**Crystals that contain nitrogen: density, minimum direct gap, effective hole mass and effective electron mass**

All 16 crystals that contain nitrogen in the table were run with LDA in SIESTA, and the columns give density, minimum direct gap, effective hole mass and effective electron mass.

| crystal | density (g/cm³) | minimum direct gap (eV) | hole mass (mₑ) | electron mass (mₑ) |
|---|---|---|---|---|
| NaTaN2 (R-3m) | 8.387 | 1.9 | 0.3 | 0.6 |
| Y3Sc2In3N8 (Cm) | 6.658 | 1.1 | 0.5 | 0.4 |
| Ga3In2N5 (R3m) | 6.608 | 0.5 | 0.2 | 0.1 |
| Ga5InN6 (Cm) | 6.420 | 1.4 | 0.5 | 0.2 |
| Y2ScInN4 (P2/m) | 6.350 | 0.6 | 0.4 | 0.2 |
| ZnSiN2 (R-3m) | 6.018 | 3.1 | 0.7 | 0.4 |
| YSc2InN4 (P1) | 5.992 | 0.6 | 0.4 | 0.3 |
| AlGa2N3 (P3m1) | 5.320 | 2.6 | 0.5 | 0.2 |
| LiGe2N3 (Cmc2_1) | 4.907 | 3.0 | 0.8 | 0.3 |
| ScGaN2 (P-4m2) | 4.716 | 3.0 | 1.2 | 0.3 |
| Sc3BN4 (Cmc2_1) | 3.808 | 1.1 | 1.2 | 0.7 |
| Al3BN4 (Cmc2_1) | 3.415 | 3.9 | 0.7 | 0.6 |
| AlN (wurtzite) | 3.329 | 4.6 | 0.6 | 0.4 |
| SiPN3 (Amm2) | 3.127 | 1.3 | 0.7 | 0.5 |
| LiSi2N3 (Cmc2_1) | 3.054 | 5.5 | 2.5 | 0.7 |
| Li5AlTeN2 (P4/mmm) | 2.739 | 0.5 | 0.6 | 0.2 |

In general, a larger effective hole mass goes with a lower density in this table. An exception shows up with ScGaN2, whose effective hole mass of 1.2 mₑ is larger than that of Li5AlTeN2 (0.6 mₑ). Its density, 4.716 g/cm³, is nonetheless higher than the 2.739 g/cm³ of Li5AlTeN2. Of all entries, NaTaN2 shows the highest density, 8.387 g/cm³, and Li5AlTeN2 the lowest, 2.739 g/cm³. Averaged over the 5 crystals that contain indium, the density is 6.406 g/cm³, compared with 4.438 g/cm³ for the rest.